## Calculated formation energy and band gap for a set of crystals of space group R3

For 11 crystals of space group R3, formation energy and band gap were calculated with PBE in VASP and are tabulated below. Unlike the other columns, the mean atomic mass is fixed by the formula alone.

| crystal | mean atomic mass (u) | formation energy (eV/atom) | band gap (eV) |
|---|---|---|---|
| Ni3TeO6 | 40.0 | -0.8327 | 0.385 |
| SrMnFeAsO6 | 36.9 | -1.7144 | 0.781 |
| ScTi2BiO6 | 44.6 | -2.5470 | 0.000 |
| GaIn2BiSe6 | 98.2 | -0.3931 | 0.692 |
| YGa3O6 | 39.4 | -2.2066 | 2.646 |
| AlGa5P6 | 46.8 | -0.4482 | 1.393 |
| Al2In7Ni6 | 80.7 | -0.2220 | 0.000 |
| NaTiAgWO6 | 45.9 | -2.0787 | 1.734 |
| Cu2MoSnTe6 | 110.7 | 0.0131 | 0.000 |
| Mg2ZrHfS6 | 51.1 | -1.4701 | 1.673 |
| Li2NbAsO6 | 27.8 | -2.0361 | 2.820 |

Mean atomic mass and formation energy tend to increase together across the table. An exception is ScTi2BiO6: its mean atomic mass is higher than that of SrMnFeAsO6 (44.6 u against 36.9 u), yet its formation energy is lower (-2.5470 eV/atom against -1.7144 eV/atom). The trend also fails for YGa3O6 versus Li2NbAsO6, where the higher mean atomic mass of YGa3O6 (39.4 u vs. 27.8 u) is accompanied by a lower formation energy (-2.2066 eV/atom vs. -2.0361 eV/atom). Cu2MoSnTe6 has the highest formation energy (0.0131 eV/atom), ScTi2BiO6 the lowest (-2.5470 eV/atom). A mean formation energy of -1.9026 eV/atom holds for the 6 crystals that contain oxygen, compared with -0.5041 eV/atom for the others. The mean atomic mass barely separates Ni3TeO6 (40.0 u) from YGa3O6 (39.4 u), whereas the formation energy does: -0.8327 eV/atom against -2.2066 eV/atom.

With PBE, calculated band gaps usually come out smaller than measured.